Overview of crystals that contain nitrogen with calculated mean nearest-neighbour distance and Debye temperature

The values in this table come from MACE-MPA-0 calculations in MACE and cover the mean nearest-neighbour distance and Debye temperature of 9 crystals that contain nitrogen.

```
crystal           mean nearest-neighbour distance (Å)  elastic Debye temperature (K)
TaMo2N3 (R32)                                    2.18                         590.48
Zr5NbN6 (P-3m1)                                  2.29                         580.61
Ti3C2N (P-3m1)                                   2.14                         963.69
Hf5CrN6 (P4/mmm)                                 2.18                         442.97
ScAl2InN4 (P2/m)                                 2.13                         736.49
Ti3CN2 (P-3m1)                                   2.12                         940.56
Nb4CN3 (Cm)                                      2.24                         620.71
TaW2CN2 (P3m1)                                   2.18                         415.01
B4PN3 (Cm)                                       1.63                        1093.97
```

TaW2CN2 marks the lower end of the Debye temperature values with 415.01 K, and B4PN3 the upper end with 1093.97 K. Ranking the crystals by Debye temperature and by mean nearest-neighbour distance gives broadly opposite orders, with a higher Debye temperature usually meaning a smaller mean nearest-neighbour distance. The tendency does not hold between Zr5NbN6 and TaW2CN2: the Debye temperature is 580.61 K for Zr5NbN6 and 415.01 K for TaW2CN2, but the mean nearest-neighbour distance is 2.29 Å for Zr5NbN6 and 2.18 Å for TaW2CN2, so Zr5NbN6 has the larger mean nearest-neighbour distance.